Calculated work function, net spin moment per atom and density of states near the Fermi level for a set of films with (100) faces

For 8 films with (100) faces, the work function, net spin moment per atom and density of states near the Fermi level listed in the table are results of calculations carried out with SIESTA at the vdW-DF-C09 level. The structures had been optimised beforehand with PBEsol, a different method from that of the present calculations.

| crystal | crystal structure | film | work function (eV) | net moment per atom (μB) | DOS within 0.2 eV of the Fermi level (states/eV per atom) |
|---|---|---|---|---|---|
| NiCu(100) | C2/m | 12.1 Å | 5.2 | 0.1 | 1.1 |
| LaFeSi(100) | P4/nmm | 6.1 Å | 2.4 | 0.3 | 1.0 |
| Ni3CuPd2(100) | – | 13 Å, Cu at the surface | 4.8 | 0.4 | 1.5 |
| Ni3AuPd2(100) | – | 13 Å, Au at the surface | 5.2 | 0.4 | 1.5 |
| TaCrO4(100) | Cmmm | 6.5 Å | 5.1 | 0.4 | 0.5 |
| Ni3Pd2Pt(100) | – | 13 Å, Pt at the surface | 5.4 | 0.5 | 1.7 |
| NiPd(100) | – | 13 Å, Pd at the surface | 5.1 | 0.5 | 1.6 |
| MnGaNi2(100) | I4/mmm | 3.7 Å | 4.2 | 1.1 | 0.6 |

At one end of the range of net spin moments per atom stands MnGaNi2(100) with 1.1 μB, at the other NiCu(100) with 0.1 μB. Knowing the net spin moment per atom of a crystal in this set says little about its density of states near the Fermi level, since the two vary without any evident pattern.